## Computed values: work function, maximum atomic spin moment, surface energy and mean nearest-neighbour distance of films with (010) faces that contain nitrogen

The table covers 7 films with (010) faces that contain nitrogen. Its columns give the work function, maximum atomic spin moment, surface energy and mean nearest-neighbour distance, computed with PBEsol in the unnamed plane-wave code.

| crystal | crystal structure | film | work function (eV) | max. spin moment of an atom (μB) | surface energy (J/m²) | mean nearest-neighbour distance (Å) |
|---|---|---|---|---|---|---|
| Ti3CrCN3(010) | Cm | 7.5 Å | 3.703 | 1.45 | 2.985 | 1.9699 |
| Ti3CrN4(010) | C2/m | 5.9 Å | 3.697 | 1.86 | 2.775 | 1.9661 |
| CrW2MoN4(010) | Cm | 5.7 Å | 4.548 | 0.70 | 2.297 | 2.0147 |
| TaCrN2(010) | Cm | 4.1 Å | 3.691 | 1.25 | 1.676 | 1.9587 |
| Zr4CrN5(010) | Immm | 4.5 Å | 2.729 | 2.02 | 1.444 | 2.1561 |
| Zr2Ti2VN5(010) | Imm2 | 4.4 Å | 2.701 | 0.29 | 1.422 | 2.0896 |
| Ti2CrN3(010) | Immm | 8.3 Å | 3.423 | 2.17 | 1.319 | 2.0222 |

Compare the work function with the surface energy. In most cases the crystal whose work function is larger also has the higher surface energy. CrW2MoN4(010) is an exception. Its work function is larger than that of Ti3CrCN3(010) (4.548 eV against 3.703 eV). Yet its surface energy is lower: 2.297 J/m² against 2.985 J/m².